**Crystals of space group Imm2, calculated formation energy, mean nearest-neighbour distance and band gap**

For 9 crystals of space group Imm2, the formation energy, mean nearest-neighbour distance and band gap were calculated with AM05. The calculations were run in VASP 6.6.1, and the results are collected in the table.

```
crystal      formation energy (eV/atom)  mean nearest-neighbour distance (Å)  band gap (eV)
GaIn2Sb3                         -0.098                                 2.72           0.00
In3Sb2P                          -0.107                                 2.65           0.00
Ga2InSb3                         -0.114                                 2.68           0.00
Ga3Sb2P                          -0.187                                 2.46           0.16
Al3Sb2P                          -0.192                                 2.48           0.84
Al2Ga2InAs5                      -0.321                                 2.48           0.68
Al2Ga2InP5                       -0.405                                 2.39           1.39
MgCd2Se2S                        -0.802                                 2.53           1.28
Nb2AsP                           -0.904                                 2.54           0.00
```

The largest mean nearest-neighbour distance in the table is found for GaIn2Sb3 (2.72 Å), the smallest for Al2Ga2InP5 (2.39 Å). In general, the band gap is smaller where the mean nearest-neighbour distance is larger. An exception is found for MgCd2Se2S and Ga3Sb2P: the mean nearest-neighbour distance of MgCd2Se2S is larger (2.53 Å against 2.46 Å), yet its band gap is larger (1.28 eV against 0.16 eV). Although the mean nearest-neighbour distance is nearly the same for MgCd2Se2S (2.53 Å) and Nb2AsP (2.54 Å), their band gap is not: 1.28 eV for MgCd2Se2S, 0.00 eV for Nb2AsP.